# Summary of computed densities of states near the Fermi level for crystals of three elements

The table lists the densities of states near the Fermi level of 14 crystals of three elements, calculated with LDA in VASP. All crystal structures had been relaxed with PBEsol before these calculations. The mean atomic mass column was determined from the composition alone and did not depend on the calculations.

| crystal | mean atomic mass (u) | DOS within 0.2 eV of the Fermi level (states/eV per atom) |
|---|---|---|
| BaBiO3 (Fm-3m) | 78.9 | 0.119 |
| TiTa2C3 (I4/mmm) | 74.3 | 0.313 |
| La2CrO4 (I4/mmm) | 56.3 | 0.344 |
| ZrWN2 (R-3m) | 75.8 | 0.454 |
| NbPSe (Immm) | 67.6 | 0.478 |
| In4Se3S (Pm-3m) | 91.0 | 0.509 |
| Ni2SbAs (P-6m2) | 78.5 | 0.513 |
| ZrTiC (R3m) | 50.4 | 0.532 |
| NbPF (Cmmm) | 47.6 | 0.545 |
| TiNbSi2 (Cmmm) | 49.2 | 0.551 |
| Fe2MoB4 (Immm) | 35.8 | 0.585 |
| Mn3Zn4Pt (Cmmm) | 77.7 | 0.687 |
| Mn2Ni3Ir3 (P4mm) | 107.8 | 0.943 |
| HfAlPd (half-Heusler) | 104.0 | 1.825 |

No clear relation between the mean atomic mass and the density of states near the Fermi level was found in this table. The highest density of states near the Fermi level in the set belonged to HfAlPd, at 1.825 states/eV per atom, while BaBiO3 had the lowest density of states near the Fermi level, at 0.119 states/eV per atom.